Table of Fermi velocities for crystals that contain cobalt

Calculations with vdW-DF-C09 in SIESTA 5.4.2 gave the Fermi velocities of 16 crystals that contain cobalt, which are collected in the table below. The structures used here had previously been relaxed with PBEsol. Unlike the other columns, the mean atomic mass was taken from the formula rather than calculated.

```
crystal           mean Fermi velocity (×10⁵ m/s)  mean atomic mass (u)
GaCoAgAu (P4mm)                              4.8                   108
Co2NiPt (Cmmm)                               3.2                    93
CoNi2W (F-43m)                               2.0                    90
CoPtSiGe (P4mm)                              3.4                    89
Al2CoPt (P4/mmm)                             5.4                    77
Al2CoIr (P4/mmm)                             3.8                    76
CoCu2Ag (P-6m2)                              4.3                    73
TaAl2Co (I-4m2)                              3.2                    73
Co2NiAg (R3m)                                3.2                    71
MnCoNiPd (P4mm)                              2.5                    70
Ga3Co (P4/mmm)                               5.9                    67
CoCu (CsCl type)                             3.2                    61
CoCu (R-3m)                                  3.3                    61
FeCoNi2 (F-43m)                              2.2                    58
FeCo (WC type)                               2.6                    57
Al2CoNi (P4/mmm)                             3.8                    43
```

The highest Fermi velocity in the table was that of Ga3Co (5.9 ×10⁵ m/s), and the lowest was that of CoNi2W (2.0 ×10⁵ m/s). No clear relation between the mean atomic mass and the Fermi velocity was apparent in this table. Whether every one of these crystals could be synthesised was not addressed by the calculations. Some were known only as hypothetical structures.